Computed values of elastic constant C33, mean nearest-neighbour distance and elastic constant C12 for crystals of four elements

My calculations with LDA in CP2K gave the elastic constant C33, mean nearest-neighbour distance and elastic constant C12 of the 8 crystals of four elements shown in the table.

\begin{tabular}{lrrr}
\hline
crystal & C33 (GPa) & mean nearest-neighbour distance (Å) & C12 (GPa) \\
\hline
ScGaIn2O6 (R3) & 252.70 & 2.0173 & 176 \\
ScAlBi2O6 (P-6m2) & 241.99 & 2.0300 & 139 \\
Zn2SiGeP4 (I-4) & 144.38 & 2.2711 & 65 \\
Zn2CdSeS2 (I-4m2) & 99.35 & 2.3671 & 39 \\
KYMgN2 (P-4m2) & 59.41 & 2.3771 & 66 \\
GaIn2As2P (I-4m2) & 99.62 & 2.4955 & 29 \\
ZrTiCo2Bi2 (P-4m2) & 269.74 & 2.5937 & 123 \\
SnSb2Te2Se2 (R3m) & 53.19 & 2.9012 & 25 \\
\hline
\end{tabular}

When I compared the elastic constant C12 with the elastic constant C33, a higher elastic constant C12 was most of the time linked to a higher elastic constant C33. I noticed at least one case that does not fit. With 66 GPa, the elastic constant C12 of KYMgN2 is higher than the 29 GPa of GaIn2As2P, but the elastic constant C33 of KYMgN2 is lower, at 59.41 GPa against 99.62 GPa. Of all the crystals in the table, ZrTiCo2Bi2 has the highest elastic constant C33 (269.74 GPa) and SnSb2Te2Se2 the lowest (53.19 GPa).

Calculations of this kind say nothing about whether all of these crystals can be made, and a few of them have only been described on paper.